# Table of density and volume per atom: crystals that contain aluminium

Below are density and volume per atom for 9 crystals that contain aluminium. The values come from PET-OMat-S calculations run in UPET 0.3.1.

<table>
<tr><th>crystal</th><th>density (g/cm³)</th><th>volume per atom (Å³)</th></tr>
<tr><td>AlGa2In2As2P3 (Cm)</td><td>4.412</td><td>24.05</td></tr>
<tr><td>BaAl9Ni2 (P6/mmm)</td><td>3.796</td><td>18.14</td></tr>
<tr><td>Al4CuAu (Cccm)</td><td>6.267</td><td>16.27</td></tr>
<tr><td>Al2CuRh (C2/m)</td><td>6.568</td><td>13.93</td></tr>
<tr><td>LaAlO3 (P6_3/mmc)</td><td>5.167</td><td>13.75</td></tr>
<tr><td>Al7NiPt2Ru4 (P4mm)</td><td>9.067</td><td>13.63</td></tr>
<tr><td>Sc4AlInN6 (Pm)</td><td>4.968</td><td>11.30</td></tr>
<tr><td>YAlGaInO6 (R3)</td><td>5.937</td><td>11.09</td></tr>
<tr><td>Al3B3PN5 (P3m1)</td><td>3.177</td><td>9.34</td></tr>
</table>

AlGa2In2As2P3 has the largest volume per atom in the table, 24.05 Å³. Al3B3PN5 has the smallest, 9.34 Å³. Across these crystals, volume per atom does not follow density in any clear way. The density follows from two numbers. Divide the mean atomic mass (u) by the volume per atom (Å³) and multiply by 1.6605 for g/cm³.